This screening covered 13 aluminium vacancies. Their maximum gap near the Fermi level and outward shift of the neighbours were computed with PBE in GPAW and are collected in the table.

```
crystal     crystal structure                                                                  defect  max. gap near the Fermi level (eV)  mean outward shift of neighbours (Å)
Al4GaAs5                 Imm2                              Al vacancy (site 1 of 2), cell of 29 atoms                               0.974                                 -0.18
AlInO3               P6_3/mmc                                            Al vacancy, cell of 29 atoms                               2.156                                  0.21
ZnAl2S4                spinel                                            Al vacancy, cell of 27 atoms                               2.079                                  0.10
Ga3AlAs4                 Amm2                                            Al vacancy, cell of 31 atoms                               0.266                                 -0.20
AlF3                     Cmcm                              Al vacancy (site 2 of 2), cell of 23 atoms                               6.609                                 -0.03
Al5GaAs6                 Pmm2                              Al vacancy (site 2 of 3), cell of 23 atoms                               1.249                                  0.25
AlGaAg2Te4                I-4                                            Al vacancy, cell of 31 atoms                               0.645                                 -0.16
Al3As2P                  P3m1                     Al vacancy (next to 3 As and 1 P), cell of 23 atoms                               1.066                                 -0.08
AlGa2As3                   Cm                              Al vacancy (site 1 of 2), cell of 23 atoms                               0.285                                 -0.12
Al3Ga4As7                  Cm                              Al vacancy (site 1 of 3), cell of 41 atoms                               0.621                                 -0.22
NaAlO2                   R-3m  Al vacancy, +1.2% biaxial strain in the (0001) plane, cell of 27 atoms                               4.326                                  0.19
GaAlAs2                Pmc2_1                                            Al vacancy, cell of 31 atoms                               0.707                                 -0.24
Al2CdTe4                  I-4                              Al vacancy (site 1 of 2), cell of 34 atoms                               0.366                                 -0.50
```

The Al vacancy in Al5GaAs6 has the largest outward shift of the neighbours in the set, at 0.25 Å, while the smallest outward shift of the neighbours belongs to the Al vacancy in Al2CdTe4, at -0.50 Å. Sorting the table by outward shift of the neighbours shows the maximum gap near the Fermi level mostly increasing along with it. The Al vacancy in Al5GaAs6 goes against the trend when set beside the Al vacancy in AlF3. Its outward shift of the neighbours is larger, 0.25 Å against -0.03 Å, while its maximum gap near the Fermi level is smaller, 1.249 eV against 6.609 eV. The Al vacancy in AlGa2As3 and the Al vacancy in GaAlAs2 also go against the tendency: the Al vacancy in AlGa2As3 has the larger outward shift of the neighbours (-0.12 Å against -0.24 Å), yet its maximum gap near the Fermi level is smaller than that of the Al vacancy in GaAlAs2 (0.285 eV against 0.707 eV).